**Crystals that contain niobium: formation energy, volume per atom and density**

For 10 crystals that contain niobium the table gives formation energy, volume per atom and density. The numbers were calculated with r2SCAN+SOC, run in the unnamed plane-wave code. The formula alone gives the mean atomic mass. It does not depend on the calculations.

```
crystal   structure  formation energy (eV/atom)  volume per atom (Å³)  density (g/cm³)  mean atomic mass (u)
Nb4CN3         Fmm2                       -1.09                  11.0              8.0                  53.2
Nb4C3N         Fmm2                       -0.54                  11.4              7.7                  52.7
NbAl         P4/mmm                       -0.35                  16.7              6.0                  59.9
NbSi5C6        P3m1                       -0.20                  11.0              3.8                  25.4
Ta5Nb          R-3m                        0.10                  18.5             14.9                 166.3
TaNbN2         Pmma                       -1.28                  10.6             11.8                  75.5
TiNbAl2      P4/mmm                       -0.41                  16.4              4.9                  48.7
Ta5Nb3N8       Amm2                       -1.27                  10.6             12.7                  81.0
ZrNb5N6       P-6m2                       -1.39                  10.9              8.2                  53.3
TiNb3N4        Pmm2                       -1.44                  10.4              7.7                  47.8
```

As the formation energy goes up, the volume per atom mostly goes up with it. Compare NbSi5C6 and TiNbAl2. The formation energy of NbSi5C6 is higher (-0.20 eV/atom against -0.41 eV/atom), but its volume per atom is smaller (11.0 Å³ against 16.4 Å³). The 6 crystals that contain nitrogen have a mean volume per atom of 10.8 Å³. For the others it is 15.6 Å³.